Crystals that contain palladium: bulk modulus and density

Listed here are 7 crystals that contain palladium with their bulk modulus and density, calculated with PBE in VASP.

<table>
<tr><th>crystal</th><th>bulk modulus (GPa)</th><th>density (g/cm³)</th></tr>
<tr><td>PdPtSi (P-62m)</td><td>196.76</td><td>12.41</td></tr>
<tr><td>FePd (P4/mmm)</td><td>168.12</td><td>9.74</td></tr>
<tr><td>LaPd3Se4 (Pm-3n)</td><td>84.80</td><td>7.12</td></tr>
<tr><td>FeNiPdPt (Pmmm)</td><td>192.99</td><td>12.67</td></tr>
<tr><td>Ni2Pd (I4/mmm)</td><td>181.25</td><td>9.93</td></tr>
<tr><td>MgPd (CsCl type)</td><td>93.74</td><td>6.72</td></tr>
<tr><td>CdPdO2 (Pmna)</td><td>124.92</td><td>7.13</td></tr>
</table>

The bulk modulus and the density tend to rise together. An exception is PdPtSi. Its bulk modulus is higher than that of FeNiPdPt (196.76 GPa against 192.99 GPa), but its density is lower: 12.41 g/cm³ against 12.67 g/cm³. FeNiPdPt has the highest density, at 12.67 g/cm³, and MgPd the lowest, at 6.72 g/cm³.

Compared with measurement, PBE usually gives slightly larger volumes. As a result, the densities come out slightly too low.